## Values of work function, density of states near the Fermi level and surface energy for films that contain iridium

Here you'll find 10 films that contain iridium. For each, the work function, density of states near the Fermi level and surface energy were calculated with PBEsol in Quantum ESPRESSO 7.5.

\begin{tabular}{lrrrrr}
\hline
crystal & crystal structure & film & work function (eV) & DOS within 0.2 eV of the Fermi level (states/eV per atom) & surface energy (J/m²) \\
\hline
LiIr3(100) & Imm2 & 6.7 Å & 4.48 & 0.9 & 2.911 \\
IrRu2(0001) & CdI2 type & 19.7 Å & 5.31 & 1.1 & 3.247 \\
LiIr(11-20) & WC type & 4.0 Å & 3.72 & 1.1 & 2.251 \\
TiIrO4(010) & P2\_1/c & 4.8 Å & 6.17 & 0.7 & 1.503 \\
VIr3(111) & Cu3Au type & 6.6 Å & 5.40 & 1.0 & 2.917 \\
Ti2AlCo2Ir(010) & Amm2 & 3.8 Å & 4.14 & 0.7 & 2.192 \\
PtIrSiGe(100) & Pmn2\_1 & 3.6 Å & 4.76 & 0.5 & 1.383 \\
IrRu3(100) & Imm2 & 8.1 Å & 4.67 & 1.5 & 3.889 \\
IrWO4(100) & P-42\_1m & 6.9 Å & 5.21 & 0.4 & 1.343 \\
ZrIr2MoSi2(010) & Pmc2\_1 & 14.5 Å & 3.90 & 0.7 & 2.800 \\
\hline
\end{tabular}

On the whole, a higher density of states near the Fermi level goes along with a higher surface energy in this table. LiIr(11-20) and LiIr3(100) go against the trend. With 1.1 states/eV per atom against 0.9 states/eV per atom, LiIr(11-20) has the higher density of states near the Fermi level, yet its surface energy of 2.251 J/m² is lower than the 2.911 J/m² of LiIr3(100). The highest density of states near the Fermi level in the table belongs to IrRu3(100), at 1.5 states/eV per atom, and the lowest density of states near the Fermi level belongs to IrWO4(100), at 0.4 states/eV per atom.